### Screening of crystals of space group R3m: mean nearest-neighbour distance, formation energy and density

Listed below are the mean nearest-neighbour distance, formation energy and density of 9 crystals of space group R3m, as obtained from calculations at the r2SCAN level with the unnamed plane-wave code. It should be added that the mean atomic mass follows from the formula alone and is not an outcome of the calculations.

| crystal | mean nearest-neighbour distance (Å) | formation energy (eV/atom) | density (g/cm³) | mean atomic mass (u) |
|---|---|---|---|---|
| Sn4PbTe2S3 | 2.92 | −0.390 | 6.1 | 103 |
| SnTeS | 2.81 | −0.003 | 5.5 | 93 |
| MnCu4Sn | 2.58 | −0.044 | 8.6 | 71 |
| Ni4PdPt2 | 2.54 | 0.013 | 13.4 | 104 |
| ZrTiSiN | 2.29 | −1.128 | 5.3 | 45 |
| Cu3AsSeS3 | 2.29 | −0.260 | 4.8 | 55 |
| YSc5In2N8 | 2.28 | −1.565 | 5.6 | 41 |
| ScZnTlO4 | 2.05 | −2.055 | 6.8 | 54 |
| AlBN2 | 1.64 | −1.084 | 3.3 | 16 |

In the majority of cases, the crystals of larger mean nearest-neighbour distance are also those of higher mean atomic mass. SnTeS and Ni4PdPt2 go against this tendency. SnTeS has the larger mean nearest-neighbour distance of the two (2.81 Å against 2.54 Å). Yet its mean atomic mass is lower: 93 u against 104 u.